6 crystals of space group Cmmm that contain oxygen listed. Their maximum atomic spin moment and density of states near the Fermi level were calculated with r2SCAN, run in VASP 6.6.1. Mean atomic mass here is a formula value, not an output of the runs.

```
crystal	mean atomic mass (u)	max. spin moment of an atom (μB)	DOS within 0.2 eV of the Fermi level (states/eV per atom)
VIrO4	51.19	1.0	0.519
TaVO4	49.31	1.8	0.325
BaNi3O4	47.18	1.2	0.445
BaCr3O4	44.66	3.6	0.248
NbRuO4	43.00	1.0	0.357
TiRuO4	35.49	1.5	0.383
```

Trend: higher density of states near the Fermi level, smaller maximum atomic spin moment. It holds for most rows, not all. One case that does not fit: BaNi3O4 against NbRuO4. The density of states near the Fermi level of BaNi3O4 is higher (0.445 states/eV per atom against 0.357 states/eV per atom). Its maximum atomic spin moment is larger (1.2 μB against 1.0 μB).